# Table of volume per atom and formation energy for crystals that contain titanium

For 9 crystals that contain titanium, the table gives the volume per atom and formation energy as calculated with LDA in VASP. The mean atomic mass comes from the formula, not from the calculations.

```
crystal      structure  volume per atom (Å³)  formation energy (eV/atom)  mean atomic mass (u)
Ti7TaSi8          Pmmm                  14.0                      -0.582                  46.3
Li2TiMoO6          R-3                   9.6                      -2.724                  25.4
Zr2TiN3          P-3m1                  10.8                      -2.147                  45.4
Ti4TaAl9Mo2       Pmmm                  15.1                      -0.332                  50.4
MgTi              R-3m                  17.9                       0.196                  36.1
TiCo2Si2        I4/mmm                  12.2                      -0.726                  44.4
Hf3TiO8           Amm2                  10.3                      -3.801                  59.3
Ti2TaAl3        P4/mmm                  15.6                      -0.361                  59.6
TiNb2C        P6_3/mmc                  14.6                      -0.255                  61.4
```

No crystal in the table exceeds the volume per atom of MgTi (17.9 Å³), and none falls below that of Li2TiMoO6 (9.6 Å³). On the whole, the formation energy rises with the volume per atom, though not in every case. A counterexample is Ti2TaAl3, whose volume per atom of 15.6 Å³ is larger than the 14.6 Å³ of TiNb2C, while its formation energy, -0.361 eV/atom, is lower than the -0.255 eV/atom found for TiNb2C.